The density and mean nearest-neighbour distance listed here for 12 crystals that contain germanium are calculated values. We obtained them with rigid-ion Morse in LAMMPS 22 Jul 2025. The mean atomic mass is included for reference. It follows from the formula and involves no calculation of the crystal.

```
crystal         structure  density (g/cm³)  mean nearest-neighbour distance (Å)  mean atomic mass (u)
Ba3GeO5            I4/mcm              5.9                               2.1677                  62.7
BaGeO3               R-3m              6.5                               2.0615                  51.6
Zr3GeO8              Cmmm              5.5                               1.9869                  39.5
Mg4ZrGeO8            C2/m              4.1                               1.9582                  27.8
ZrGeO4             Pmn2_1              5.7                               1.9352                  38.0
GeSn3O8             I-42m              6.9                               1.8925                  46.4
SiGe2SnO8            Imm2              6.0                               1.8712                  35.0
MgZnSiGeO6             R3              5.0                               1.8205                  28.6
ZrGeO4           I4_1/amd              5.3                               1.7682                  38.0
Ti2GeO6                C2              2.6                               1.7438                  29.4
Li2Al2SiGe3O12         P1              4.0                               1.7162                  25.3
TiSiGeO6               P2              2.7                               1.6607                  27.2
```

GeSn3O8 has the highest density in the table, at 6.9 g/cm³. The lowest density belongs to Ti2GeO6, at 2.6 g/cm³. Across the table, a higher density tends to go with a higher mean atomic mass. Compare SiGe2SnO8 with Zr3GeO8. Although SiGe2SnO8 has the higher density (6.0 g/cm³, against 5.5 g/cm³), its mean atomic mass of 35.0 u is lower than the 39.5 u of Zr3GeO8. For Zr3GeO8 the atoms are heavier than for SiGe2SnO8, but they are spread over more space (11.899 Å³ per atom against 9.744 Å³). This makes Zr3GeO8 the less dense one. With densities of 5.9 g/cm³ and 6.0 g/cm³, Ba3GeO5 and SiGe2SnO8 are nearly alike in this respect. Their mean atomic masses, however, are 62.7 u and 35.0 u.